### Calculated distance to the site's neighbours and change in volume per atom for point defects in crystals that contain nitrogen

Listed here are 6 point defects in crystals that contain nitrogen together with their distance to the site's neighbours and change in volume per atom, which were obtained from PBEsol calculations in VASP.

| crystal | crystal structure | defect | mean distance to neighbours (Å) | change in volume (%) |
|---|---|---|---|---|
| Zr4Ru2N | Fd-3m | Hf-doped, cell of 28 atoms | 2.671 | -0.160 |
| ScAlInN3 | P3m1 | Hg-doped, cell of 36 atoms | 2.235 | 0.479 |
| AlIn5N6 | P3m1 | C-doped, cell of 36 atoms | 2.148 | 0.373 |
| Hf3N4 | I-43d | Ge-doped, cell of 28 atoms | 2.513 | 4.692 |
| InN | wurtzite | 5.56% Cd | 2.234 | 0.265 |
| Si3Ge2SnN8 | Pm | Al-doped, cell of 28 atoms | 1.866 | 0.436 |

For these entries, knowing the change in volume per atom does not allow the distance to the site's neighbours to be judged in any clear way. Of all entries, Al-doped Si3Ge2SnN8 has the smallest distance to the site's neighbours at 1.866 Å, whereas Hf-doped Zr4Ru2N reaches 2.671 Å, the largest distance to the site's neighbours listed.